Below are 11 gallium vacancies with their outward shift of the neighbours and maximum shift of a host atom. The values come from calculations with PBEsol, run in VASP 6.6.1.

| crystal | crystal structure | defect | mean outward shift of neighbours (Å) | max. shift of a host atom (Å) |
|---|---|---|---|---|
| AlGa4PN4 | R3m | Ga vacancy (site 1 of 4), cell of 29 atoms | 0.036 | 0.7 |
| Al3Ga2InN6 | P3m1 | Ga vacancy (site 2 of 2), cell of 35 atoms | 0.228 | 0.2 |
| GaIn2As3 | P3m1 | Ga vacancy, cell of 23 atoms | -0.252 | 0.6 |
| SrGa2 | P6/mmm | Ga vacancy, cell of 23 atoms | 0.058 | 0.1 |
| GaN | wurtzite | Ga vacancy, cell of 35 atoms | 0.184 | 0.2 |
| GaAgO2 | R-3m | Ga vacancy, cell of 27 atoms | 0.196 | 0.2 |
| ScAlGa2O6 | Cm | Ga vacancy (site 1 of 2), cell of 29 atoms | 0.230 | 0.4 |
| Ga2AsP | P3m1 | Ga vacancy (site 5 of 6), cell of 35 atoms | -0.172 | 0.2 |
| AlGa3O6 | Cm | Ga vacancy (site 3 of 3), cell of 29 atoms | 0.093 | 0.2 |
| GaIn2Sb3 | P3m1 | Ga vacancy, +2% biaxial strain in the (0001) plane, cell of 23 atoms | -0.312 | 1.0 |
| Ga2CdSnO6 | P-3m1 | Ga vacancy, cell of 29 atoms | 0.237 | 1.0 |

In this table, the maximum shift of a host atom does not follow the outward shift of the neighbours in any clear way. The outward shift of the neighbours ranges from -0.312 Å for the Ga vacancy in GaIn2Sb3 to 0.237 Å for the Ga vacancy in Ga2CdSnO6.